Data for crystals that contain silver: calculated transverse speed of sound and elastic constant C11

The table below lists the transverse speed of sound and elastic constant C11 of 13 crystals that contain silver. All values were calculated with SevenNet-0 in SevenNet.

| crystal | structure | transverse speed of sound (km/s) | C11 (GPa) |
|---|---|---|---|
| AgHF2 | R-3m | 0.91 | 36.76 |
| Mg2GaAgS4 | I-42m | 2.38 | 68.99 |
| InAg2Ge | P4/mmm | 0.54 | 78.24 |
| Cu3AgO2 | R-3m | 1.32 | 93.82 |
| NiAg3 | Cu3Au type | 1.52 | 109.54 |
| TiAl2Ag | P4/mmm | 2.20 | 114.32 |
| Al2CuAg | R3m | 2.24 | 136.17 |
| Al4Ni3Ag | P4/mmm | 2.36 | 154.30 |
| CoCu6Ag | P4/mmm | 1.96 | 156.45 |
| NiCu2Ag | P4mm | 1.80 | 182.40 |
| Co2NiAg | P4mm | 2.00 | 225.54 |
| Co2CuAg | R3m | 1.93 | 238.97 |
| NiAgRu2 | P4mm | 1.95 | 258.99 |

The transverse speed of sound does not follow the elastic constant C11 in any clear way across the crystals listed. A mean transverse speed of sound of 2.27 km/s is found for the 3 crystals that contain aluminium, against 1.63 km/s for all other crystals in the table.